Computed formation energy and density of crystals of space group Pmmm that contain platinum

The following table collects the calculated formation energy and density of 10 crystals of space group Pmmm that contain platinum. The calculations were carried out in VASP at the PBEsol level. No calculation enters the mean atomic mass, which is given by the formula of each crystal. Whether each of these crystals can be synthesized is not decided by such calculations, and some are known only as computed structures.

| crystal | mean atomic mass (u) | formation energy (eV/atom) | density (g/cm³) |
|---|---|---|---|
| FeCoNi2Pt4 | 126.6 | -0.14 | 16.18 |
| CoNiPtRu | 103.4 | 0.10 | 13.91 |
| Fe2NiPt | 91.4 | -0.12 | 12.47 |
| Zn4Ag2AuPt | 108.7 | -0.22 | 12.08 |
| TiCoCuPt | 91.4 | -0.50 | 11.95 |
| NbAlCoPt | 93.5 | -0.43 | 11.01 |
| Mn2FeNi12Pt | 66.6 | -0.07 | 10.05 |
| NbPtSi2 | 86.0 | -0.56 | 9.96 |
| Co2PtRuSi8 | 53.2 | -0.51 | 6.39 |
| Al7Pt | 48.0 | -0.24 | 5.14 |

The mean atomic mass and the density tend to rise together across the table. A counterexample is provided by NbAlCoPt and Fe2NiPt. The mean atomic mass is 93.5 u for NbAlCoPt and 91.4 u for Fe2NiPt, so that of NbAlCoPt is higher. The density is 11.01 g/cm³ for NbAlCoPt and 12.47 g/cm³ for Fe2NiPt, so that of NbAlCoPt is lower.

Density equals mean atomic mass over volume per atom. The volume per atom is 14.1 Å³ for NbAlCoPt and 12.2 Å³ for Fe2NiPt, and the larger volume of NbAlCoPt more than compensates for its heavier atoms. That is why NbAlCoPt is the less dense crystal. The 4 crystals that contain nickel have a mean density of 13.15 g/cm³. For the remaining crystals the mean is 9.42 g/cm³. The highest density in the table belongs to FeCoNi2Pt4, with 16.18 g/cm³, and the lowest to Al7Pt, with 5.14 g/cm³.